### Films with (11-20) faces that contain nitrogen compared by mean nearest-neighbour distance, surface energy, minimum direct gap and ionisation energy

Listed below are 14 films with (11-20) faces that contain nitrogen, each with its mean nearest-neighbour distance, surface energy, minimum direct gap and ionisation energy, all calculated with PBEsol as implemented in the unnamed code.

<table>
<tr><th>crystal</th><th>crystal structure</th><th>film</th><th>mean nearest-neighbour distance (Å)</th><th>surface energy (J/m²)</th><th>minimum direct gap (eV)</th><th>ionisation energy (eV)</th></tr>
<tr><td>ZrZnN2(11-20)</td><td>P3m1</td><td>6.5 Å</td><td>1.9370</td><td>1.51</td><td>2.31</td><td>4.487</td></tr>
<tr><td>CdCN2(11-20)</td><td>R-3m</td><td>12.3 Å</td><td>1.4945</td><td>0.48</td><td>2.25</td><td>4.953</td></tr>
<tr><td>GaAlN2(11-20)</td><td>R3m</td><td>6.3 Å</td><td>1.8431</td><td>2.16</td><td>2.16</td><td>5.815</td></tr>
<tr><td>Hf2CN4(11-20)</td><td>P-3m1</td><td>7.0 Å</td><td>1.6872</td><td>1.42</td><td>2.12</td><td>5.053</td></tr>
<tr><td>ScAl2InN4(11-20)</td><td>P3m1</td><td>6.6 Å</td><td>1.9145</td><td>1.57</td><td>1.53</td><td>4.889</td></tr>
<tr><td>Al4PN3(11-20)</td><td>P3m1</td><td>6.5 Å</td><td>1.8879</td><td>1.08</td><td>1.41</td><td>4.912</td></tr>
<tr><td>YScInN3(11-20)</td><td>P3m1</td><td>10.0 Å</td><td>2.1699</td><td>2.09</td><td>0.99</td><td>3.722</td></tr>
<tr><td>MgZn2N2(11-20)</td><td>P-3m1</td><td>6.6 Å</td><td>1.8863</td><td>1.35</td><td>0.86</td><td>4.466</td></tr>
<tr><td>MgGeN2(11-20)</td><td>P3m1</td><td>9.6 Å</td><td>1.8559</td><td>1.15</td><td>0.84</td><td>4.843</td></tr>
<tr><td>In3P2N(11-20)</td><td>P3m1</td><td>5.9 Å</td><td>2.3187</td><td>0.66</td><td>0.77</td><td>5.079</td></tr>
<tr><td>Ca2NCl(11-20)</td><td>R-3m</td><td>5.4 Å</td><td>2.4055</td><td>1.10</td><td>0.76</td><td>2.794</td></tr>
<tr><td>In5P3N2(11-20)</td><td>R3m</td><td>7.8 Å</td><td>2.2741</td><td>0.54</td><td>0.72</td><td>5.245</td></tr>
<tr><td>GaAgBrN(11-20)</td><td>R3m</td><td>10.0 Å</td><td>2.0895</td><td>0.31</td><td>0.70</td><td>6.246</td></tr>
<tr><td>Y3AlN4(11-20)</td><td>R-3m</td><td>8.3 Å</td><td>2.1679</td><td>2.10</td><td>0.52</td><td>2.976</td></tr>
</table>

The minimum direct gap is largest for ZrZnN2(11-20), at 2.31 eV, and smallest for Y3AlN4(11-20), at 0.52 eV. The table shows a broad inverse tendency: where the minimum direct gap is larger, the mean nearest-neighbour distance is usually smaller. ZrZnN2(11-20) departs from this trend. Its minimum direct gap is larger than that of MgGeN2(11-20) (2.31 eV against 0.84 eV), yet its mean nearest-neighbour distance is larger (1.9370 Å against 1.8559 Å).